### Computed ionisation energy, electron affinity and band gap across films with (110) faces

Below are the calculated ionisation energy, electron affinity and band gap of 7 films with (110) faces. All values were obtained with PBE+rVV10L in VASP. The geometries used here had been relaxed with PBEsol.

```
crystal        crystal structure    film  ionisation energy (eV)  electron affinity (eV)  band gap (eV)
BaTe(110)              rock salt  12.3 Å                    3.87                     2.7          1.181
Pb2SeS(110)               P4/mmm   6.0 Å                    4.33                     2.9          1.413
ScN(110)               rock salt   9.5 Å                    3.41                     3.0          0.380
Pb3Te2Se(110)             I4/mmm  12.7 Å                    4.55                     3.6          0.937
BeSe(110)            zinc blende   9.1 Å                    5.96                     3.8          2.114
InAlN2(110)                I-42d   8.3 Å                    5.28                     4.4          0.892
CoSbO4(110)                 Imma   8.4 Å                    5.76                     5.1          0.693
```

- The largest electron affinity in the table belongs to CoSbO4(110), at 5.1 eV. The smallest electron affinity belongs to BaTe(110), at 2.7 eV.
- In most cases, a larger electron affinity goes with a higher ionisation energy.
- ScN(110) and BaTe(110) run against this tendency: ScN(110) has the larger electron affinity (3.0 eV against 2.7 eV), yet its ionisation energy is lower (3.41 eV against 3.87 eV).